For 8 point defects in crystals that contain bromine, the outward shift of the neighbours, maximum gap near the Fermi level and defect formation energy were determined by calculation. The method was PBE and the code was the unnamed code.

```
crystal,crystal structure,defect,mean outward shift of neighbours (Å),max. gap near the Fermi level (eV),defect formation energy (eV)
Ag3IBr2,P-3m1,"Ag vacancy (next to 6 Br), cell of 23 atoms",0.09,0.83,0.23
LiBr,rock salt,"Li vacancy, cell of 53 atoms",0.08,4.92,0.76
MoPBr,–,"P vacancy, sheet, cell of 35 atoms",0.08,0.22,1.89
RbTl5BrCl5,Pmmm,"Br-on-Cl antisite (site 1 of 3), cell of 24 atoms",0.07,2.58,0.22
Cs2Rb2BrCl3,Pmm2,"Cs vacancy (site 2 of 2), +0.8% biaxial strain in the (100) plane, cell of 31 atoms",-0.05,4.60,4.19
CsKPdBr4,Pmmm,"Pd vacancy, cell of 27 atoms",-0.07,1.71,2.61
KBrO3,R3m,"O vacancy, cell of 44 atoms",-0.21,2.53,0.78
CsCu2Br3,Cmcm,"Cu-on-Br antisite (4-fold site), cell of 24 atoms",-0.42,1.90,2.63
```

Within this set, the maximum gap near the Fermi level shows no evident dependence on the outward shift of the neighbours. The Li vacancy in LiBr shows the largest maximum gap near the Fermi level of the set (4.92 eV). At the other end lies the P vacancy in MoPBr, with 0.22 eV. Defect energies are given for neutral defects, taking the pure elements as the reservoirs for exchanged atoms.